Gadolinium-doped crystals: change in volume per atom and distance to the site's neighbours

This page collects calculated change in volume per atom and distance to the site's neighbours for 6 gadolinium-doped crystals. The calculations used SevenNet-l3i5 as implemented in SevenNet 0.13.0.

```
crystal   crystal structure                      defect  change in volume (%)  mean distance to neighbours (Å)
TiO2               I4_1/amd  Gd-doped, cell of 30 atoms                   5.0                            2.223
ZrO2               P4_2/nmc  Gd-doped, cell of 24 atoms                   2.1                            2.333
Ta                      bcc  Gd-doped, cell of 32 atoms                   1.3                            2.979
InSb            zinc blende  Gd-doped, cell of 32 atoms                   0.8                            2.991
BaLaAlS4             P2_1/m  Gd-doped, cell of 28 atoms                  −0.8                            2.844
LaCo2Ge2             I4/mmm  Gd-doped, cell of 25 atoms                  −1.3                            3.228
```

Crystals with a larger distance to the site's neighbours mostly have a smaller change in volume per atom. An exception appears with Gd-doped Ta, whose distance to the site's neighbours of 2.979 Å exceeds that of Gd-doped BaLaAlS4 (2.844 Å). Its change in volume per atom, 1.3 %, is nevertheless larger than that of Gd-doped BaLaAlS4, −0.8 %.